### Results for crystals of space group P2_1/m: band gaps

This table holds calculated band gaps for 9 crystals of space group P2_1/m, obtained with r2SCAN in VASP. Structural relaxation had been done separately, with PBEsol. The mean atomic mass followed directly from the chemical formula.

```
crystal     mean atomic mass (u)  band gap (eV)
BaSb2                      127.0           0.00
HfNiSiGe                    84.5           0.00
PdPtSi2                     89.4           0.00
TiW                        115.9           0.00
Ge3P2N2                     44.0           0.47
Na2SiSnCO7                  26.4           3.90
K2SiSnCO7                   29.1           3.95
Li2SiSnCO7                  23.7           3.99
ZrHfO4                      55.6           4.84
```

Crystals with a higher mean atomic mass mostly had a smaller band gap. This did not hold for ZrHfO4 and Na2SiSnCO7. ZrHfO4 had a higher mean atomic mass (55.6 u, against 26.4 u for Na2SiSnCO7), and yet its band gap was larger: 4.84 eV against 3.90 eV. The mean band gap was 4.17 eV for the 4 crystals that contain oxygen, against 0.09 eV for the rest.